For 9 crystals of space group Cm, the effective hole mass and band gap were calculated with LDA, using GPAW 26.7.0. The results are given in the table below. Before these calculations, the structures were relaxed with r2SCAN. No calculation was needed for the mean atomic mass, since it follows from the formula.

```
crystal        mean atomic mass (u)  hole mass (mₑ)  band gap (eV)
GaAl3N4                       25.84           0.702            3.6
MgZn3O4                       35.56           0.664            1.3
Al2InAsP2                     50.94           0.238            1.4
Al2Ga4SbAs3P2                 61.78           0.168            0.4
ZnBeCdHgS4                    64.45           0.311            0.6
AlGa2As3                      65.20           0.103            0.6
Ge3Sb2Te3SeS2                 89.75           0.392            0.4
Ge4Sn3Te6Se                  106.52           0.203            0.4
Pb6Te3SeS2                   147.42           0.165            0.5
```

- The mean band gap is 0.4 eV for the 3 crystals that contain selenium, and 1.3 eV for all the others.
- In most cases, a higher mean atomic mass goes together with a smaller band gap.
- Compare AlGa2As3 and Al2Ga4SbAs3P2: the mean atomic mass is higher for AlGa2As3 (65.20 u as opposed to 61.78 u), yet the band gap of AlGa2As3 is larger, at 0.6 eV against 0.4 eV.